## Table of Fermi velocity, density of states near the Fermi level and mean nearest-neighbour distance for crystals of the CsCl type that contain cadmium

Calculations with PBE in VASP gave the Fermi velocity, density of states near the Fermi level and mean nearest-neighbour distance shown here for 8 crystals of the CsCl type that contain cadmium.

| crystal | mean Fermi velocity (×10⁵ m/s) | DOS within 0.2 eV of the Fermi level (states/eV per atom) | mean nearest-neighbour distance (Å) |
|---|---|---|---|
| ScCd | 3.34 | 1.1 | 3.0699 |
| MnCd | 3.98 | 0.9 | 2.8573 |
| SmCd | 0.94 | 3.9 | 3.3816 |
| BaCd | 5.93 | 0.8 | 3.6834 |
| MgCd | 13.05 | 0.4 | 3.0401 |
| CdAu | 15.04 | 0.3 | 2.9385 |
| CdCu | 13.93 | 0.3 | 2.7759 |
| CdPd | 7.68 | 0.4 | 2.8401 |

Of all entries, CdAu has the highest Fermi velocity, 15.04 ×10⁵ m/s, and SmCd the lowest Fermi velocity, 0.94 ×10⁵ m/s. Where the Fermi velocity is higher, the density of states near the Fermi level is mostly lower.